### Calculated density of states near the Fermi level and mean nearest-neighbour distance of sheets that contain molybdenum

Calculated values of the density of states near the Fermi level and mean nearest-neighbour distance are presented for 11 sheets that contain molybdenum. The calculations were carried out with GPAW at the PBEsol level.

```
crystal     DOS within 0.2 eV of the Fermi level (states/eV per atom)  mean nearest-neighbour distance (Å)
MoTeO6                                                           0.65                               1.8129
HfMoN2Cl2                                                        0.34                               2.2583
TaMoSe3S                                                         0.49                               2.4725
TiMoTe2S2                                                        0.86                               2.4858
NbMoTeSe3                                                        0.70                               2.5674
ZrMoSe4                                                          0.57                               2.5761
TiMoTe2Se2                                                       0.56                               2.5777
MoGeTe3                                                          0.56                               2.6007
PtMoTe3Se                                                        0.75                               2.6138
WMoTe4                                                           0.19                               2.7202
MoSnTe4                                                          0.68                               2.7949
```

Across the table, the mean nearest-neighbour distance spans from 1.8129 Å in MoTeO6 up to 2.7949 Å in MoSnTe4. For the crystals listed, knowledge of the mean nearest-neighbour distance gives little indication of the density of states near the Fermi level. Despite an almost identical mean nearest-neighbour distance, at 2.4725 Å for TaMoSe3S and 2.4858 Å for TiMoTe2S2, the two crystals differ markedly in density of states near the Fermi level: 0.49 states/eV per atom against 0.86 states/eV per atom.